This table gives the mean nearest-neighbour distance and density for 9 crystals of three elements. The values come from calculations with PBEsol, done in VASP. The mean atomic mass follows directly from the formula. No calculation is needed for it.

| crystal | structure | mean nearest-neighbour distance (Å) | mean atomic mass (u) | density (g/cm³) |
|---|---|---|---|---|
| PdPt3Si4 | P2_1/m | 2.4248 | 100.50 | 11.266 |
| Zr2Hf5C7 | C2/m | 2.3033 | 82.78 | 11.123 |
| Ce2HfO6 | I4/mmm | 2.2631 | 61.64 | 8.377 |
| Nb5SiB2 | I4/mcm | 2.3348 | 64.28 | 7.674 |
| PdSnTe2 | P2_1/m | 2.6850 | 120.08 | 7.381 |
| Zr2VN | P6_3/mmc | 2.4188 | 61.85 | 6.629 |
| ZnGeN2 | P2_1/c | 1.8901 | 41.51 | 5.774 |
| NaCoO2 | R3m | 2.0188 | 28.48 | 5.028 |
| CsCdBr3 | cubic perovskite | 2.9712 | 97.01 | 4.873 |

At the top of the range in mean nearest-neighbour distance stands CsCdBr3, with 2.9712 Å. At the bottom stands ZnGeN2, with 1.8901 Å. The mean nearest-neighbour distance and the mean atomic mass tend to rise together. Where the mean nearest-neighbour distance is larger, the mean atomic mass is mostly higher too. Zr2VN and Zr2Hf5C7 go against this tendency. The mean nearest-neighbour distance of Zr2VN is larger, 2.4188 Å against 2.3033 Å. Yet its mean atomic mass is lower, 61.85 u against 82.78 u. PdPt3Si4 and Zr2VN have nearly the same mean nearest-neighbour distance, 2.4248 Å and 2.4188 Å. Their mean atomic mass differs clearly, 100.50 u against 61.85 u.